The table below lists the substitution energy and maximum gap near the Fermi level of 13 chlorine-doped crystals, all calculated with PBE in GPAW 26.7.0.

```
crystal    crystal structure                                                                defect  substitution energy (eV)  max. gap near the Fermi level (eV)
ZrSO                   P2_13                                            Cl-doped, cell of 24 atoms                     0.699                                 2.5
KO                     P-62m                                            Cl-doped, cell of 36 atoms                    -0.750                                 2.5
CaS                     R-3m   Cl-doped, +1.2% biaxial strain in the (111) plane, cell of 32 atoms                     0.827                                 2.4
Li2Se           antifluorite                                            Cl-doped, cell of 48 atoms                     1.292                                 2.8
MnO                     R-3m                                            Cl-doped, cell of 28 atoms                     3.333                                 0.8
GaCuSeS                   Cc  Cl-doped, +0.75% biaxial strain in the (001) plane, cell of 32 atoms                     1.064                                 0.3
Ge4TeSe2S                R3m                                            Cl-doped, cell of 32 atoms                     0.330                                 0.5
SnS2                   Fd-3m                                            Cl-doped, cell of 24 atoms                    -0.407                                 1.1
MgZn5O6                 P3m1                                            Cl-doped, cell of 48 atoms                     3.044                                 0.6
Li2CdSnS4             Pmn2_1                                            Cl-doped, cell of 32 atoms                    -0.070                                 1.1
Ga7Te10                  R32                                            Cl-doped, cell of 34 atoms                    -0.383                                 0.6
Zn2SeS                P6_3mc                                            Cl-doped, cell of 32 atoms                     1.357                                 1.2
Ba2TiSnO6               Pmm2                                            Cl-doped, cell of 40 atoms                     2.992                                 1.3
```

Across the table, the substitution energy ranges from -0.750 eV for Cl-doped KO to 3.333 eV for Cl-doped MnO. No clear relation between the substitution energy and the maximum gap near the Fermi level is apparent in this table. Averaged over the 5 entries that contain oxygen, the substitution energy is 1.864 eV, whereas the remaining crystals average 0.501 eV.

Only neutral defects are considered here, and the atoms involved are exchanged with the pure elements.